# Comparing mean nearest-neighbour distance and net spin moment per atom across films that contain oxygen

The table lists 8 films that contain oxygen together with their mean nearest-neighbour distance and net spin moment per atom. All values were calculated with HSE06 in the unnamed code.

| crystal | crystal structure | film | mean nearest-neighbour distance (Å) | net moment per atom (μB) |
|---|---|---|---|---|
| Ba2CuP2O8(001) | C2/m | 13.2 Å | 1.732 | 0.08 |
| Mg4VO5(001) | I4/m | 6.4 Å | 2.086 | 0.30 |
| CuWO4(001) | P2/c | 5.0 Å | 1.784 | 0.17 |
| Co2As2O7(110) | C2/m | 9.9 Å | 1.742 | 0.55 |
| NiMoO4(110) | Cmcm | 9.4 Å | 1.789 | 0.33 |
| Mn2As2O7(110) | C2/m | 15.7 Å | 1.756 | 0.91 |
| MgVO3(010) | Cmcm | 10.1 Å | 1.807 | 0.20 |
| CoAs2O6(11-20) | P-31m | 7.2 Å | 1.784 | 0.33 |

Mg4VO5(001) has the largest mean nearest-neighbour distance in the table, 2.086 Å. At the other end, Ba2CuP2O8(001) has the smallest mean nearest-neighbour distance, 1.732 Å. Knowing the net spin moment per atom of a crystal here tells us little about its mean nearest-neighbour distance. The two are not clearly related.